Effective electron masses of crystals that contain germanium

We take 11 crystals that contain germanium and compare their effective electron masses, calculated with rev-vdW-DF2 using VASP 6.6.1. Structure relaxation was done first, with PBEsol, and the values here build on those structures. No calculation is needed for the mean atomic mass, since the formula fixes it.

```
crystal	structure	mean atomic mass (u)	electron mass (mₑ)
K2Hg3Ge2S8	C2	72.1	0.37
Si3Ge3N8	Pm	29.6	0.37
SiGe2SnO8	Immm	35.0	0.26
HfGe5N8	Pm	46.7	0.26
Si3Ge3N8	P-6	29.6	0.36
Ge2SnN4	R3m	45.7	0.15
SiGeN2O	Cc	28.9	0.42
SiGe5N8	Pm	35.9	0.29
Si3GeO8	Immm	23.7	0.44
Ge5SnN8	Pm	42.4	0.21
Ge3TeSeS	Cm	76.1	0.16
```

Looking at effective electron mass, the range runs from 0.15 mₑ for Ge2SnN4 up to 0.44 mₑ for Si3GeO8. Crystals with a higher mean atomic mass tend to have a smaller effective electron mass, though not in every case.

Take K2Hg3Ge2S8 and SiGe2SnO8: the mean atomic mass is higher for K2Hg3Ge2S8 (72.1 u against 35.0 u), but the effective electron mass is larger (0.37 mₑ against 0.26 mₑ). For the 3 crystals that contain tin, the mean effective electron mass comes to 0.21 mₑ. The others average 0.33 mₑ. Calculations like these do not tell us whether all of these crystals can actually be made. Some of them exist only on paper.